We calculate the density of states near the Fermi level, change in volume per atom and distance to the site's neighbours of 10 point defects in crystals that contain platinum with r2SCAN, using VASP, and collect the results in the table below.

\begin{tabular}{lrrrrr}
\hline
crystal & crystal structure & defect & DOS within 0.4 eV of the Fermi level (states/eV per atom) & change in volume (\%) & mean distance to neighbours (Å) \\
\hline
PdPtSi2 & Pmc2\_1 & 25\% Ge & 0.248 & 2.41 & 2.65 \\
PaPt3 & P6\_3/mmc & Zr-doped, cell of 24 atoms & 0.452 & -1.53 & 2.91 \\
In2Pt & antifluorite & 6.25\% Ga & 0.402 & -1.23 & 2.68 \\
Cu4Ag3Pt & Pmm2 & 25\% Pd & 0.342 & 3.28 & 2.73 \\
Co2NiPtSi4 & Pm & 6.25\% Al & 0.247 & 0.50 & 2.50 \\
Zr2TiPtSi4 & Pm & 25\% Nb & 0.481 & -0.99 & 3.02 \\
PdPt2IrSi4 & Pm & 12.5\% Ge & 0.228 & 1.16 & 2.63 \\
CaPtSi3 & I4mm & Ba-doped, cell of 25 atoms & 0.277 & 2.52 & 3.31 \\
Pt2Ir2Si3Ge & Pm & 8.33\% As & 0.160 & 0.73 & 2.63 \\
PtIrMo6 & Pm-3 & Au-doped, cell of 32 atoms & 0.987 & 0.40 & 2.81 \\
\hline
\end{tabular}

As the density of states near the Fermi level rises, the distance to the site's neighbours tends to rise too. The tendency breaks for Au-doped PtIrMo6 and Ba-doped CaPtSi3. With 0.987 states/eV per atom against 0.277 states/eV per atom, the density of states near the Fermi level of Au-doped PtIrMo6 is higher, yet its distance to the site's neighbours (2.81 Å) is smaller than that of Ba-doped CaPtSi3 (3.31 Å). Split the table into the 6 crystals that contain silicon and the rest. The mean density of states near the Fermi level is 0.274 states/eV per atom in the first group and 0.546 states/eV per atom in the second.